This table collects calculated values for 8 films with (010) faces. The properties shown are band gap, ionisation energy and electron affinity, and every value comes from PBEsol calculations in CP2K 2026.2. Before these calculations, the crystal structures had been relaxed with r2SCAN.

\begin{tabular}{lrrrrr}
\hline
crystal & crystal structure & film & band gap (eV) & ionisation energy (eV) & electron affinity (eV) \\
\hline
Al2Se3(010) & Cc & 13.4 Å & 1.82 & 5.92 & 4.093 \\
Sc2HfGeO7(010) & Cm & 13.2 Å & 3.86 & 6.63 & 2.765 \\
CuAgS(010) & Pnma & 4.0 Å & 2.35 & 5.45 & 3.102 \\
TaVO5(010) & P2\_1/m & 9.3 Å & 1.08 & 6.38 & 5.296 \\
TaNbO5(010) & P2\_1/m & 7.7 Å & 2.38 & 6.54 & 4.160 \\
RbK2Cl3(010) & Immm & 12.7 Å & 4.86 & 6.13 & 1.278 \\
YNbO4(010) & C2/c & 5.5 Å & 4.06 & 7.18 & 3.123 \\
Sc4InN5(010) & Immm & 9.0 Å & 0.69 & 4.01 & 3.324 \\
\hline
\end{tabular}

Comparing any two crystals in the table, the one with the larger band gap will usually have the smaller electron affinity. This is a general pattern rather than a rule without exceptions. One exception is given by TaNbO5(010) and Sc4InN5(010), with values of band gap of 2.38 eV and 0.69 eV and values of electron affinity of 4.160 eV and 3.324 eV. Here the crystal with the larger band gap, TaNbO5(010), has the larger electron affinity. Of all the crystals in the table, TaVO5(010) has the largest electron affinity, at 5.296 eV, and RbK2Cl3(010) has the smallest electron affinity, at 1.278 eV.